## Calculated band gap and lattice parameter a of crystals of space group R32

The band gap and lattice parameter a were calculated for 8 crystals of space group R32. The method is r2SCAN. The program is the unnamed code.

| crystal | band gap (eV) | a (Å) |
|---|---|---|
| Au5Sn | 0.000 | 5.13 |
| ZrFe2PbO6 | 0.393 | 5.52 |
| BaTiAl2O6 | 1.893 | 5.29 |
| ZrAl2PbO6 | 2.444 | 5.30 |
| BaZrAl2O6 | 3.546 | 5.35 |
| BaHfAl2O6 | 3.785 | 5.34 |
| SrZrAl2O6 | 3.993 | 5.26 |
| CaZrAl2O6 | 4.229 | 5.21 |

The lattice parameter a ranges from 5.13 Å for Au5Sn to 5.52 Å for ZrFe2PbO6. In this table, the lattice parameter a does not follow the band gap in any clear way. Consider CaZrAl2O6 5.21 Å, SrZrAl2O6 5.26 Å, BaZrAl2O6 5.35 Å. One element goes down a group from each crystal to the next. The lattice parameter a rises every time.